Crystals of space group Imm2 that contain nitrogen: formation energy and mean nearest-neighbour distance

Calculated values of the formation energy and mean nearest-neighbour distance for 10 crystals of space group Imm2 that contain nitrogen are collected in the table. The calculations used PBE in VASP. One column is not a calculated result: the mean atomic mass, which is fixed by the formula.

| crystal | formation energy (eV/atom) | mean nearest-neighbour distance (Å) | mean atomic mass (u) |
|---|---|---|---|
| Ga5Sb4N | -0.03 | 2.41 | 85 |
| ZrTaNbN3 | -1.22 | 2.21 | 68 |
| Nb2WCN2 | -0.76 | 2.21 | 68 |
| Ta3Nb5N8 | -1.12 | 2.21 | 70 |
| Al2GaSb2N | -0.18 | 2.20 | 64 |
| HfTiTaN3 | -1.47 | 2.18 | 75 |
| Al2GaAs2N | -0.45 | 2.12 | 48 |
| Al2GaP2N | -0.57 | 2.09 | 33 |
| Si2N2O | -1.61 | 1.68 | 20 |
| B3AsN2 | -0.21 | 1.67 | 23 |

On the whole, the mean nearest-neighbour distance is larger where the mean atomic mass is higher. Against this tendency, HfTiTaN3 has a higher mean atomic mass than ZrTaNbN3 (75 u against 68 u) and still a smaller mean nearest-neighbour distance (2.18 Å against 2.21 Å). The series Al2GaP2N 2.09 Å, Al2GaAs2N 2.12 Å, Al2GaSb2N 2.20 Å replaces one element by the next in its group, and each step raises the mean nearest-neighbour distance. The mean nearest-neighbour distance ranges from 1.67 Å for B3AsN2 to 2.41 Å for Ga5Sb4N.